Calculated values of minimum direct gap, effective electron mass and density are reported here for 14 crystals that contain silver. They were obtained with GPAW at the PBE level.

```
crystal     structure  minimum direct gap (eV)  electron mass (mₑ)  density (g/cm³)
LiTa2AgO6         R32                    1.999               0.612             8.06
CuAgCl2          P3m1                    0.322               0.202             4.31
Li3AgB4C4        P2/m                    0.770               0.271             3.62
LuAgF4           R-3m                    2.297               0.563             6.63
NaAgH2S2         Pccm                    1.965               0.317             2.65
Ag3BrCl2        P-6m2                    0.712               0.237             5.63
NbAg3S4         P-43m                    1.948               1.380             4.01
YAgF4            R-3m                    2.431               0.619             4.95
AlAgTe2         I-42d                    1.039               0.104             5.17
NaLi4Ag3S4      P-43m                    1.050               0.198             3.75
KAgO           I4/mmm                    1.633               0.590             3.92
LiAg3Cl4         C2/m                    1.474               0.313             4.67
YAgS2            R-3m                    2.241               1.157             5.02
Na4AgCl5         Immm                    3.034               0.448             2.76
```

The effective electron mass ranges from 0.104 mₑ for AlAgTe2 to 1.380 mₑ for NbAg3S4. There is a broad tendency for the minimum direct gap to increase with the effective electron mass: entries with a larger effective electron mass mostly show a larger minimum direct gap. The trend does not hold for NbAg3S4 and Na4AgCl5. The effective electron mass is larger for NbAg3S4 (1.380 mₑ) than for Na4AgCl5 (0.448 mₑ), but the minimum direct gap of NbAg3S4, 1.948 eV, is smaller than the 3.034 eV of Na4AgCl5.